Below are 6 crystals that contain zirconium. Their net spin moment per atom and density of states near the Fermi level come from PW91 calculations run in GPAW. All structures used here come from an earlier relaxation with PBEsol. The column for mean atomic mass is taken from the formula alone.

| crystal | structure | net moment per atom (μB) | DOS within 0.2 eV of the Fermi level (states/eV per atom) | mean atomic mass (u) |
|---|---|---|---|---|
| SrZrFe2O6 | R32 | 0.589 | 0.4 | 38.7 |
| ZrCrN2 | P4/mmm | 0.707 | 0.3 | 42.8 |
| ZrCoNiSi2 | I-4m2 | 0.105 | 0.7 | 53.0 |
| ZrRuN2 | P4/mmm | 0.114 | 0.7 | 55.1 |
| ZrRuPb2O6 | I4/m | 0.199 | 0.3 | 70.3 |
| ZrRuPb2O6 | P4/mmm | 0.148 | 0.4 | 70.3 |

In most cases a crystal whose net spin moment per atom is larger than another's has a density of states near the Fermi level that is lower. This does not hold for SrZrFe2O6 against ZrRuPb2O6 (I4/m). With 0.589 μB its net spin moment per atom is larger than the 0.199 μB of ZrRuPb2O6 (I4/m), but its density of states near the Fermi level is higher: 0.4 states/eV per atom compared with 0.3 states/eV per atom.

The largest net spin moment per atom in the set belongs to ZrCrN2 at 0.707 μB, the smallest to ZrCoNiSi2 at 0.105 μB. Split by whether they contain ruthenium, the crystals give mean net spin moments per atom of 0.154 μB (the 3 that do) and 0.467 μB (the rest).